Calculated band gap and effective electron mass for crystals that contain lead

For 8 crystals that contain lead, band gap and effective electron mass were computed with LAK, using VASP 6.6.1, and are collected below. No relaxation was part of these runs. The structures had already been relaxed with PBEsol.

| crystal | band gap (eV) | electron mass (mₑ) |
|---|---|---|
| ZrGePbO6 (P2) | 2.7 | 1.396 |
| Ti2SnPb3O9 (P4mm) | 2.2 | 0.865 |
| NbPb2BiO6 (Pmm2) | 1.8 | 0.573 |
| ScTaPb2O6 (Pmm2) | 3.2 | 0.343 |
| CdPbSe2 (P-4m2) | 1.2 | 0.323 |
| Li4PbSe2I2 (P4/mmm) | 1.4 | 0.280 |
| SiGePb2O8 (P-4m2) | 1.2 | 0.266 |
| Si3Pb3N8 (P-6) | 0.5 | 0.262 |

Sorting by band gap roughly sorts by effective electron mass as well, with a larger band gap usually meaning a larger effective electron mass. Not every pair follows the tendency. The band gap of ScTaPb2O6 is larger than that of Ti2SnPb3O9 (3.2 eV versus 2.2 eV), while its effective electron mass of 0.343 mₑ is smaller than the 0.865 mₑ of Ti2SnPb3O9. The largest band gap in the table belongs to ScTaPb2O6 (3.2 eV), the smallest band gap to Si3Pb3N8 (0.5 eV). Mean band gap: 2.2 eV for the 5 crystals that contain oxygen, 1.0 eV for all others.